This section collects mean nearest-neighbour distance and surface energy for 8 films with (11-20) faces. The values are results of PET-OMAD-S calculations carried out with UPET.

```
crystal,crystal structure,film,mean nearest-neighbour distance (Å),surface energy (J/m²)
SrMg2Bi2(11-20),P-3m1,9.7 Å,2.98,0.55
AgAu2Sn(11-20),P-6m2,8.3 Å,2.72,0.56
Ag2PdSn(11-20),P3m1,4.6 Å,2.67,0.87
Al2Ga2Sb3As(11-20),R3m,6.5 Å,2.57,0.57
Mg3Se2S(11-20),P3m1,4.2 Å,2.43,0.43
Nb2SbC(11-20),P6_3/mmc,5.0 Å,2.29,2.00
Nb2C(11-20),CdI2 type,6.3 Å,2.10,3.09
NaSbO3(11-20),R-3,5.3 Å,1.99,0.93
```

When the crystals are compared pairwise, the one with the larger mean nearest-neighbour distance mostly has the lower surface energy. Not every pair follows the rule. For AgAu2Sn(11-20) the mean nearest-neighbour distance is 2.72 Å and for Mg3Se2S(11-20) it is 2.43 Å, yet the surface energy of AgAu2Sn(11-20) (0.56 J/m²) is higher than that of Mg3Se2S(11-20) (0.43 J/m²). At the upper end of the surface energy column stands Nb2C(11-20) with 3.09 J/m². At the lower end stands Mg3Se2S(11-20) with 0.43 J/m².